The table lists the effective electron masses of 11 crystals that contain tellurium, calculated with LDA in GPAW. Structure relaxation had been done beforehand with r2SCAN+D3(BJ). The mean atomic mass is not a calculated result. It follows from the chemical formula.

```json
[
  {"crystal": "W3MoTe4S4", "structure": "Pm", "mean atomic mass (u)": 107, "electron mass (mₑ)": 0.53},
  {"crystal": "In4TeSeS2", "structure": "Pm", "mean atomic mass (u)": 91, "electron mass (mₑ)": 0.09},
  {"crystal": "W4TeSe3S4", "structure": "Pm", "mean atomic mass (u)": 102, "electron mass (mₑ)": 0.47},
  {"crystal": "TeBr", "structure": "C2/m", "mean atomic mass (u)": 104, "electron mass (mₑ)": 0.26},
  {"crystal": "W2Mo2TeSe3S4", "structure": "Pm", "mean atomic mass (u)": 88, "electron mass (mₑ)": 0.65},
  {"crystal": "W2Mo2TeSe7", "structure": "Pm", "mean atomic mass (u)": 103, "electron mass (mₑ)": 0.71},
  {"crystal": "W3MoTe3SeS4", "structure": "Pm", "mean atomic mass (u)": 103, "electron mass (mₑ)": 0.54},
  {"crystal": "TeBr2", "structure": "rutile", "mean atomic mass (u)": 96, "electron mass (mₑ)": 0.38},
  {"crystal": "BiTeBr", "structure": "Pnma", "mean atomic mass (u)": 139, "electron mass (mₑ)": 0.25},
  {"crystal": "WMoTe2S2", "structure": "Cm", "mean atomic mass (u)": 100, "electron mass (mₑ)": 0.55},
  {"crystal": "Al8Te2Se3S3", "structure": "Cm", "mean atomic mass (u)": 50, "electron mass (mₑ)": 0.47}
]
```

Knowing the effective electron mass of a crystal in this table says little about its mean atomic mass. Crystals that contain tungsten, 6 in number, average 0.57 mₑ in effective electron mass, compared with 0.29 mₑ for the rest.